# Calculated density and volume per atom for crystals that contain magnesium

This table covers 9 crystals that contain magnesium. Their density and volume per atom come from PBEsol+D4 calculations run in GPAW. The mean atomic mass comes from the chemical formula, not from the calculations.

```
crystal,density (g/cm³),volume per atom (Å³),mean atomic mass (u)
MgAl2Ge2 (P-3m1),3.9,19.23,45
MgSi (P4/mmm),2.6,16.61,26
MgO2 (R-3m),3.1,9.95,19
MgB2 (P6/mmm),2.7,9.34,15
MgS (rock salt),2.7,17.07,28
MgCdS2 (P4/mmm),4.5,18.34,50
MgAl2C2 (P-3m1),3.0,11.26,20
MgS3 (Pmm2),2.8,17.67,30
MgBr2 (CdI2 type),4.0,25.59,61
```

At 25.59 Å³, the volume per atom of MgBr2 is the largest in the set, and at 9.34 Å³, that of MgB2 is the smallest. The mean atomic mass and the volume per atom mostly rise together across the table. The tendency fails for MgCdS2 and MgAl2Ge2. Although MgCdS2 has the higher mean atomic mass, 50 u against 45 u, its volume per atom of 18.34 Å³ is smaller than the 19.23 Å³ of MgAl2Ge2.